**Computed defect formation energy and maximum gap near the Fermi level for a set of sodium vacancies**

Each row of the table is one of 9 sodium vacancies, with its defect formation energy and maximum gap near the Fermi level as obtained from PBE calculations in the unnamed code.

| crystal | crystal structure | defect | defect formation energy (eV) | max. gap near the Fermi level (eV) |
|---|---|---|---|---|
| CsNaH2O2 | Pm | Na vacancy, cell of 47 atoms | 2.950 | 2.7 |
| Na2TaNbO6 | R3 | Na vacancy (site 2 of 2), cell of 39 atoms | 4.218 | 2.6 |
| Na2O | antifluorite | Na vacancy, cell of 47 atoms | 0.418 | 1.9 |
| Na4Li2MnCl8 | I4/mmm | Na vacancy, cell of 29 atoms | 3.165 | 1.6 |
| Na6CuAuO4 | Cmmm | Na vacancy (site 2 of 4), cell of 47 atoms | 2.404 | 1.6 |
| Na2LiRh3O6 | C2/m | Na vacancy, cell of 35 atoms | 1.863 | 1.2 |
| K4Na2Al2As3P | Cm | Na vacancy, cell of 23 atoms | 1.351 | 1.1 |
| NaAgTe | P4/nmm | Na vacancy, cell of 23 atoms | 1.706 | 0.5 |
| Na2FeO4 | Cmcm | Na vacancy (6-fold site), cell of 27 atoms | 3.546 | 0.5 |

Taken together, the 6 crystals in the table that contain oxygen have a mean maximum gap near the Fermi level of 1.8 eV. For the other crystals, the mean is 1.1 eV. Knowing the defect formation energy of a crystal in this set says little about its maximum gap near the Fermi level. All defects considered here are neutral. Their energies refer to atoms exchanged with the pure elements.